This table holds calculated values of the formation energy, electronic permittivity and volume per atom for 12 crystals of space group Pmm2. The calculations were done in VASP at the PBE level.

| crystal | formation energy (eV/atom) | electronic relative permittivity | volume per atom (Å³) |
|---|---|---|---|
| Al3InAs2P2 | -0.458 | 9.632 | 23.5 |
| Al5GaP6 | -0.594 | 8.523 | 20.9 |
| Zn2Be2TeSe3 | -0.620 | 7.088 | 21.7 |
| MgZn3Se4 | -0.836 | 6.568 | 24.4 |
| HfTiSn2O6 | -2.403 | 6.378 | 14.0 |
| Zr2HfTiO8 | -3.288 | 6.093 | 11.1 |
| MgZn3S4 | -0.951 | 5.381 | 20.9 |
| MgZnSeS | -1.025 | 5.357 | 23.4 |
| CaCdSeS | -1.203 | 4.980 | 30.6 |
| KLiTa2O6 | -2.672 | 4.830 | 12.9 |
| Li2TaNbO6 | -2.608 | 4.513 | 12.7 |
| CsRbNa4B2O6 | -1.957 | 2.725 | 14.7 |

For the electronic permittivity, the two extremes are Al3InAs2P2, at 9.632, and CsRbNa4B2O6, at 2.725. Crystals with a higher electronic permittivity mostly have a higher formation energy as well, although this is a tendency rather than a strict rule.

Not every pair follows this. Although Zr2HfTiO8 has a higher electronic permittivity than CsRbNa4B2O6 (6.093 against 2.725), its formation energy is lower (-3.288 eV/atom against -1.957 eV/atom). HfTiSn2O6 and MgZnSeS form a further exception. The electronic permittivity of HfTiSn2O6 is higher (6.378 against 5.357 for MgZnSeS), while the formation energy of HfTiSn2O6 is lower, with -2.403 eV/atom against -1.025 eV/atom. The mean electronic permittivity is 4.908 among the 5 crystals that contain oxygen and 6.790 among the rest. We should keep in mind that these results do not show whether each crystal can be made. Some are known only from calculations.